Results for crystals of space group R3m: densities of states near the Fermi level

This table collects the densities of states near the Fermi level of 9 crystals of space group R3m. The values come from r2SCAN calculations carried out in VASP. The geometries come from an earlier relaxation with rev-vdW-DF2. Unlike the other columns, the mean atomic mass requires no calculation, only the formula.

| crystal | DOS within 0.2 eV of the Fermi level (states/eV per atom) | mean atomic mass (u) |
|---|---|---|
| Ti2Si3C5 | 0.301 | 24.0 |
| Hf2Si3Sn2C3 | 0.456 | 71.5 |
| MnGa2S4 | 0.187 | 46.1 |
| Hf2Si3C5 | 0.242 | 50.1 |
| Sc2GeTe3Se | 0.230 | 89.2 |
| Si3GeSnC3 | 0.210 | 39.0 |
| GePbSbAs | 0.326 | 119.1 |
| Si4Ge3SnC2 | 0.232 | 47.3 |
| GeSnPbC | 0.194 | 102.6 |

Of all entries, Hf2Si3Sn2C3 has the highest density of states near the Fermi level, at 0.456 states/eV per atom. MnGa2S4 has the lowest, at 0.187 states/eV per atom. Sorting by mean atomic mass gives no consistent order in density of states near the Fermi level.